# The minimum direct gaps of crystals with the zinc-blende structure

Using Elk and the PBE method, we computed the minimum direct gaps for 11 crystals with the zinc-blende structure, and the table gathers them in one place. These calculations start from structures that had already been relaxed, using PBEsol rather than the method applied here. Only the mean atomic mass does not come from the calculations, since it is determined by the formula.

| crystal | minimum direct gap (eV) | mean atomic mass (u) |
|---|---|---|
| BeS | 5.62 | 21 |
| LiBr | 5.05 | 43 |
| SiC | 4.55 | 20 |
| BeSe | 4.41 | 44 |
| BeTe | 3.62 | 68 |
| ScN | 2.43 | 29 |
| ZnS | 2.23 | 49 |
| CuI | 1.28 | 95 |
| CuBr | 0.55 | 72 |
| HfC | 0.27 | 95 |
| TiGe | 0.18 | 60 |

The mean atomic mass and the minimum direct gap are broadly linked in an inverse way, in that crystals with a higher mean atomic mass mostly show a smaller minimum direct gap. One exception is CuI. Its mean atomic mass of 95 u is higher than the 60 u of TiGe, but its minimum direct gap, at 1.28 eV, is larger than that of TiGe, at 0.18 eV. Consider BeS 5.62 eV, BeSe 4.41 eV, BeTe 3.62 eV. As one element is replaced by the next heavier member of its group, the minimum direct gap decreases each time.